This entry lists 8 films with (111) faces that contain cobalt together with their net spin moment per atom and density of states near the Fermi level, which I obtained from PBE calculations in FLEUR.

| crystal | crystal structure | film | net moment per atom (μB) | DOS within 0.2 eV of the Fermi level (states/eV per atom) |
|---|---|---|---|---|
| Co(111) | – | 8 Å, Co at the surface | 1.700 | 0.80 |
| Fe2Co3Ni3(111) | – | 8 Å, Co at the surface | 1.580 | 0.99 |
| Co3Ag(111) | Cu3Au type | 8.5 Å | 1.345 | 0.98 |
| CoNi(111) | – | 8 Å, Ni at the surface | 1.197 | 1.40 |
| CoRh(111) | – | 8 Å, Rh at the surface | 1.153 | 1.43 |
| CoPd(111) | – | 8 Å, Pd at the surface | 0.964 | 0.91 |
| Nb2Co3Ir3(111) | – | 9 Å, Co at the surface | 0.439 | 1.10 |
| Co2Ir4P3(111) | – | 10 Å, Co at the surface | 0.248 | 0.85 |

There is no clear tendency linking the density of states near the Fermi level to the net spin moment per atom among these crystals.